## Shear modulus and density of crystals of space group Cm

Calculations with PET-OMAD-S, performed in UPET 0.3.1, provide the shear modulus and density of the 15 crystals of space group Cm gathered in the following table.

| crystal | shear modulus (GPa) | density (g/cm³) |
|---|---|---|
| Mo3Si5Ge | 152.49 | 6.833 |
| Zr2HfN3 | 145.85 | 9.614 |
| Ge5SnC6 | 124.38 | 6.112 |
| SiGe2Sn3C6 | 100.92 | 6.108 |
| AlGa3In2N6 | 80.28 | 6.072 |
| Al2In6AsN7 | 44.31 | 6.173 |
| Si5Ge5PbC | 43.01 | 4.875 |
| AlGa7As5P3 | 39.33 | 4.694 |
| Pd8Ge4SnPb3 | 33.40 | 10.851 |
| AlGa2Sb2As | 29.89 | 5.045 |
| AlIn4As5 | 25.84 | 5.280 |
| Ge3Sn2Te4Se | 21.85 | 6.305 |
| ZnCd3SeS3 | 18.76 | 4.981 |
| ZnHg3Te2Se2 | 14.57 | 7.511 |
| CdHg2Se3 | 14.00 | 7.266 |

In terms of density, the table spans from AlGa7As5P3, at 4.694 g/cm³, up to Pd8Ge4SnPb3, at 10.851 g/cm³. There is no evident connection here between the shear modulus and the density. If we separate the 4 crystals that contain arsenic from the rest, their mean density is 5.298 g/cm³, against 6.957 g/cm³ for the others.